## Net spin moment per atom and band gap on the k-point mesh of crystals of space group P-1 that contain oxygen

The table lists the net spin moment per atom and band gap on the k-point mesh of 14 crystals of space group P-1 that contain oxygen, calculated with r2SCAN in VASP. We use crystal structures that PBE+U relaxed beforehand. Gaps under 0.1 eV are given as zero. Unlike the other columns, the mean atomic mass comes from the formula alone, not from the calculations.

```
crystal	net moment per atom (μB)	mean atomic mass (u)	gap on the k-point mesh (eV)
VCdB2O6	0.00	28	0.73
MnHg2TeO6	0.00	68	0.12
NaNiSi3O8	0.00	23	1.63
KCoP2O7	0.00	25	1.03
Sr2CoIrO6	0.00	52	0.25
Li3Fe4SnO8	0.05	31	0.00
V2CoP4O14	0.05	24	0.78
Li4MnFe3O8	0.06	24	0.59
FeNi7Ge4O16	0.07	36	0.41
Mn3Cr3O8	0.07	32	0.57
Ni3Ag5Sb2O10	0.13	56	0.00
VCd3RhO6	0.18	53	0.00
Cs4MnSn2O7	0.36	67	0.47
CrNi4Ag5O10	0.45	49	0.00
```

When we move to crystals whose mean atomic mass is higher, the band gap on the k-point mesh mostly becomes smaller. Cs4MnSn2O7 runs against this tendency: its mean atomic mass is higher than that of Li3Fe4SnO8 (67 u against 31 u), yet its band gap on the k-point mesh is larger (0.47 eV against 0.00 eV). Some of these crystals exist only on paper, and calculations like these cannot show whether all of them can be made.